For 10 films with (100) faces, the work function and density of states near the Fermi level given here were calculated with PBEsol, using VASP. The calculations start from structures that had been relaxed beforehand with LDA.

```json
[
  {"crystal": "ZrTiN(100)", "crystal structure": "Pmn2_1", "film": "7.8 Å", "work function (eV)": 3.100, "DOS within 0.2 eV of the Fermi level (states/eV per atom)": 0.819},
  {"crystal": "Hf2Ta3(100)", "crystal structure": "C2/m", "film": "6.9 Å", "work function (eV)": 3.342, "DOS within 0.2 eV of the Fermi level (states/eV per atom)": 1.287},
  {"crystal": "Ta5VC6(100)", "crystal structure": "C2/m", "film": "6.6 Å", "work function (eV)": 3.501, "DOS within 0.2 eV of the Fermi level (states/eV per atom)": 0.425},
  {"crystal": "Nb2W3Mo2(100)", "crystal structure": "C2/m", "film": "9.9 Å", "work function (eV)": 3.937, "DOS within 0.2 eV of the Fermi level (states/eV per atom)": 0.750},
  {"crystal": "WMoSi4(100)", "crystal structure": "Cmmm", "film": "11.2 Å", "work function (eV)": 4.324, "DOS within 0.2 eV of the Fermi level (states/eV per atom)": 0.417},
  {"crystal": "CoGe(100)", "crystal structure": "C2/m", "film": "5.6 Å", "work function (eV)": 4.520, "DOS within 0.2 eV of the Fermi level (states/eV per atom)": 0.797},
  {"crystal": "CdGeTe2(100)", "crystal structure": "–", "film": "12 Å, Cd at the surface", "work function (eV)": 4.597, "DOS within 0.2 eV of the Fermi level (states/eV per atom)": 0.319},
  {"crystal": "Nb2AsP(100)", "crystal structure": "Imm2", "film": "10.0 Å", "work function (eV)": 4.621, "DOS within 0.2 eV of the Fermi level (states/eV per atom)": 0.589},
  {"crystal": "NiAs2(100)", "crystal structure": "Pnnm", "film": "11.7 Å", "work function (eV)": 4.776, "DOS within 0.2 eV of the Fermi level (states/eV per atom)": 0.311},
  {"crystal": "InAu3(100)", "crystal structure": "Pmmn", "film": "9.4 Å", "work function (eV)": 4.936, "DOS within 0.2 eV of the Fermi level (states/eV per atom)": 0.400}
]
```

The work function and the density of states near the Fermi level tend to move in opposite directions: a larger work function usually comes with a lower density of states near the Fermi level. Not every pair follows the pattern. For CoGe(100) and Ta5VC6(100), the work functions are 4.520 eV and 3.501 eV, so CoGe(100) has the larger work function, yet the densities of states near the Fermi level are 0.797 states/eV per atom and 0.425 states/eV per atom, and the density of states near the Fermi level of CoGe(100) is the higher one.